The following table gives calculated values for 8 films that contain tellurium: the band gap and electron affinity, obtained with HSE06 in VASP 6.6.1.

| crystal | crystal structure | film | band gap (eV) | electron affinity (eV) |
|---|---|---|---|---|
| MgAg2GeTe4(100) | I-42m | 15.8 Å | 0.795 | 5.25 |
| Pb3TeSe2(110) | P2/m | 3.8 Å | 0.807 | 3.73 |
| CdAg2SiTe4(100) | I-42m | 9.4 Å | 1.084 | 4.56 |
| Sn2Te5(100) | C2/m | 17.5 Å | 1.250 | 3.70 |
| Ag2SiTe3(010) | Cmc2_1 | 11.4 Å | 1.511 | 4.01 |
| Mg2CdHgTe4(11-20) | P3m1 | 9.2 Å | 2.357 | 3.56 |
| ZnBeTe2(110) | I-42d | 4.1 Å | 3.494 | 2.61 |
| TeO2(100) | P4_12_12 | 9.7 Å | 4.041 | 2.40 |

The band gap ranges from 0.795 eV for MgAg2GeTe4(100) to 4.041 eV for TeO2(100). There is a general trend in the table. When the electron affinity is larger, the band gap is in most cases smaller. The trend does not hold for CdAg2SiTe4(100) and Pb3TeSe2(110). Although CdAg2SiTe4(100) has the larger electron affinity, 4.56 eV compared with 3.73 eV, its band gap of 1.084 eV is larger than that of Pb3TeSe2(110), 0.807 eV. A mean band gap of 1.130 eV is found for the 3 crystals that contain silver, against 2.390 eV for the remaining ones.